This file covers 6 germanium-doped crystals. Their substitution energy and maximum gap near the Fermi level are results of calculations with PBEsol in VASP 6.6.1, not measured values.

\begin{tabular}{lrrrr}
\hline
crystal & crystal structure & defect & substitution energy (eV) & max. gap near the Fermi level (eV) \\
\hline
Al2GaIn2N5 & R3m & Ge-doped, cell of 30 atoms & -0.17 & 0.4 \\
Sb3AsTe2Se3S & Cm & Ge-doped, cell of 30 atoms & 0.28 & 0.4 \\
P & – & Ge-doped, sheet, cell of 32 atoms & 1.18 & 0.9 \\
AlGa5As3P3 & Cm & Ge-doped, cell of 36 atoms & 1.29 & 0.8 \\
Zn2SiSnO6 & P2\_1/c & Ge-doped, cell of 40 atoms & 2.93 & 2.0 \\
TiO2 & Fd-3m & Ge-doped, cell of 24 atoms & 4.09 & 3.4 \\
\hline
\end{tabular}

The maximum gap near the Fermi level and the substitution energy broadly increase together: where the maximum gap near the Fermi level is larger, the substitution energy is usually higher. One case that departs from this is Ge-doped P, whose maximum gap near the Fermi level of 0.9 eV exceeds the 0.8 eV of Ge-doped AlGa5As3P3, while its substitution energy of 1.18 eV is lower than the 1.29 eV of Ge-doped AlGa5As3P3.

All defects in this set are neutral. Their energies refer to exchange of atoms with the pure elements.